Results for films that contain nitrogen: work function and density of states near the Fermi level

We calculate the work function and density of states near the Fermi level of 15 films that contain nitrogen with LDA, using GPAW, and collect the results in the table below. We take the crystal structures as relaxed with PBEsol and do not relax them again.

| crystal | crystal structure | film | work function (eV) | DOS within 0.2 eV of the Fermi level (states/eV per atom) |
|---|---|---|---|---|
| Ta2NbN3(10-10) | – | 14 Å, N at the surface | 4.91 | 0.40 |
| WN(11-20) | WC type | 8.5 Å | 4.78 | 0.55 |
| InN(110) | rock salt | 11.5 Å | 4.76 | 0.18 |
| TaN(11-20) | WC type | 8.8 Å | 4.66 | 0.50 |
| WMoN(110) | I4_1md | 6.0 Å | 4.53 | 0.83 |
| NbN(11-20) | WC type | 10.3 Å | 4.32 | 0.45 |
| TaNbN2(11-20) | P-6m2 | 4.4 Å | 4.26 | 0.90 |
| TaNb3N4(100) | Imm2 | 4.4 Å | 4.18 | 0.80 |
| Ti3MoCN(010) | Imm2 | 8.4 Å | 3.91 | 0.85 |
| Nb2CN(110) | P4/mmm | 8.8 Å | 3.78 | 0.51 |
| HfTi3N4(010) | C2/m | 6.1 Å | 3.63 | 0.47 |
| TiNbN2(001) | I4_1/amd | 10.7 Å | 3.47 | 0.50 |
| HfTi4N5(001) | Immm | 7.6 Å | 3.40 | 0.53 |
| TiTa2N3(001) | I4/mmm | 19.5 Å | 3.32 | 0.43 |
| Ca2N(11-20) | R-3m | 5.3 Å | 2.57 | 0.63 |

For these crystals, knowing the work function tells us little about the density of states near the Fermi level. The work function barely separates NbN(11-20) (4.32 eV) from TaNbN2(11-20) (4.26 eV), while the density of states near the Fermi level does: 0.45 states/eV per atom against 0.90 states/eV per atom. For the 5 crystals that contain titanium, the mean work function is 3.55 eV, compared with 4.28 eV for the rest.